### Crystals that contain calcium: formation energy and volume per atom

Calculated formation energy and volume per atom are given for 16 crystals that contain calcium. The calculations used PET-MAD-S 1.6 and were run in UPET. The column of mean atomic mass is included for reference and is determined by composition alone. It is not shown here that all of these crystals are obtainable. Several may exist only on paper.

| crystal | mean atomic mass (u) | formation energy (eV/atom) | volume per atom (Å³) |
|---|---|---|---|
| Ca3BeF8 (Cmmm) | 23 | -3.778 | 12.2 |
| K2CaMgF6 (Fm-3m) | 26 | -3.662 | 14.7 |
| Sr2CaCl6 (I4/mmm) | 48 | -2.604 | 29.1 |
| Ca2SnS4 (Ama2) | 47 | -1.572 | 24.6 |
| Ca12AsP3N4 (Pm) | 35 | -1.261 | 20.9 |
| CaSbI (Fmmm) | 96 | -1.019 | 33.0 |
| CaGaN (P4/nmm) | 41 | -0.864 | 15.9 |
| SrCa3Zn2N4 (Amm2) | 39 | -0.837 | 16.8 |
| BaCaPd2Si2 (Pmm2) | 74 | -0.707 | 23.7 |
| CaSi (Cmcm) | 34 | -0.612 | 23.8 |
| Ba7CaPb16 (Pm) | 180 | -0.585 | 37.4 |
| Ca3Zr3Sn2C2 (P-4m2) | 66 | -0.499 | 21.1 |
| Ca3La3Pb2 (R-3m) | 119 | -0.445 | 32.7 |
| CaGe6N8 (Imm2) | 39 | -0.321 | 13.7 |
| CaLiPb2 (F-43m) | 115 | -0.297 | 27.8 |
| CaAl2C2 (P2/m) | 24 | 0.083 | 14.6 |

At the upper end of the volume per atom range is Ba7CaPb16 with 37.4 Å³. At the lower end is Ca3BeF8 with 12.2 Å³. A higher mean atomic mass mostly goes with a larger volume per atom in this set. CaGaN and CaSi do not follow this tendency. CaGaN has the higher mean atomic mass (41 u against 34 u), but its volume per atom (15.9 Å³) is smaller than that of CaSi (23.8 Å³). The same inconsistency appears for BaCaPd2Si2 relative to Sr2CaCl6. BaCaPd2Si2 has the higher mean atomic mass (74 u vs. 48 u), whereas its volume per atom is smaller (23.7 Å³ vs. 29.1 Å³). The mean volume per atom is 32.6 Å³ over the 3 crystals that contain lead and 20.3 Å³ over all other entries.